Crystals of three elements and their calculated mean nearest-neighbour distance, formation energy and band gap

The table below lists the mean nearest-neighbour distance, formation energy and band gap of 16 crystals of three elements, all calculated with r2SCAN+rVV10 in the unnamed code.

```
crystal   structure  mean nearest-neighbour distance (Å)  formation energy (eV/atom)  band gap (eV)
GeSn6C5        P3m1                                 2.22                      0.7125            0.0
ZnGeSe2        P4mm                                 2.54                     −0.0829            0.0
Ti3TaMn4       C2/m                                 2.56                     −0.1304            0.0
Ta3WMo2      P4/mmm                                 2.78                     −0.1659            0.0
AlOs2Mo     Heusler                                 2.64                     −0.1716            0.0
PbSb4Te7      P-3m1                                 3.07                     −0.1871            0.3
SnSbBr         P3m1                                 2.94                     −0.2206            0.0
GeSb2Se4        R3m                                 2.77                     −0.2311            0.3
In4SeS3         R3m                                 2.55                     −0.7180            1.0
LiIr2Si     Heusler                                 2.49                     −0.7234            0.0
MgMnTe2       P-4m2                                 2.74                     −0.7927            2.5
Sn3I5Br        P3m1                                 3.14                     −0.8258            1.9
ZrSnS4         P2/m                                 2.56                     −1.1742            0.3
GeSnO2         P4mm                                 2.11                     −1.2615            0.7
MgHfN2     I4_1/amd                                 2.19                     −1.7430            1.2
Hf4Se3S5         Cm                                 2.57                     −1.7536            1.1
```

Crystals with a larger band gap mostly have a lower formation energy. PbSb4Te7 and LiIr2Si go against this. Although PbSb4Te7 has the larger band gap of the two (0.3 eV and 0.0 eV), its formation energy of −0.1871 eV/atom is higher than the −0.7234 eV/atom of LiIr2Si. The formation energy ranges from −1.7536 eV/atom for Hf4Se3S5 up to 0.7125 eV/atom for GeSn6C5.